The band gap and volume per atom below are computed values. We got them with PBEsol in VASP, for 8 crystals of space group I-43m. Don't count the mean atomic mass as a result. It comes from the formula alone.

| crystal | mean atomic mass (u) | band gap (eV) | volume per atom (Å³) |
|---|---|---|---|
| TaTl3Se4 | 139 | 2.0 | 29.789 |
| VTl3Se4 | 122 | 1.5 | 28.077 |
| Eu3In4Pd4 | 122 | 0.0 | 24.020 |
| Eu3In4Ni4 | 105 | 0.0 | 20.995 |
| AlIn3P4 | 62 | 0.0 | 19.192 |
| Na3PSe4 | 52 | 1.0 | 23.685 |
| Li3TaO4 | 33 | 4.4 | 9.260 |
| Mg11Co2 | 30 | 0.0 | 18.969 |

Average the band gap over the 3 crystals that contain indium. You get 0.0 eV. Over the rest, 1.8 eV. In this set of crystals, the band gap and the volume per atom don't show a clear connection.